### Volume per atom, Young's modulus and maximum zone-centre phonon frequency without LO shift for a set of crystals that contain iron

The values of volume per atom, Young's modulus and maximum zone-centre phonon frequency without LO shift in this table are calculated, not measured. They come from MEAM runs in LAMMPS 22 Jul 2025 for 8 crystals that contain iron.

```
crystal,volume per atom (Å³),Young's modulus (GPa),"max. phonon at Γ, no LO shift (cm⁻¹)"
FeCoNi6 (Fm-3m),11.120,225,305
FeCo3Ni (R3m),11.193,213,281
MnFe2Ni9 (P4/mmm),11.251,223,308
MnFeCoNi5 (Pmm2),11.268,212,304
Mn2FeNi5 (Pmmm),11.444,182,306
Fe4CoNi3 (P4mm),11.445,160,288
Mn2Fe2Ni (Fmm2),11.868,116,262
FePd3 (Pmmm),14.255,126,196
```

Of all entries, FePd3 shows the largest volume per atom (14.255 Å³). The smallest volume per atom belongs to FeCoNi6 (11.120 Å³). A larger volume per atom usually goes with a lower Young's modulus here. This is a tendency, not a strict rule. Compare MnFe2Ni9 with FeCo3Ni. The volume per atom of MnFe2Ni9 is larger, at 11.251 Å³ versus 11.193 Å³. Its Young's modulus, at 223 GPa versus 213 GPa, is higher all the same. The 4 crystals that contain cobalt have a mean volume per atom of 11.256 Å³. The others have a mean of 12.204 Å³.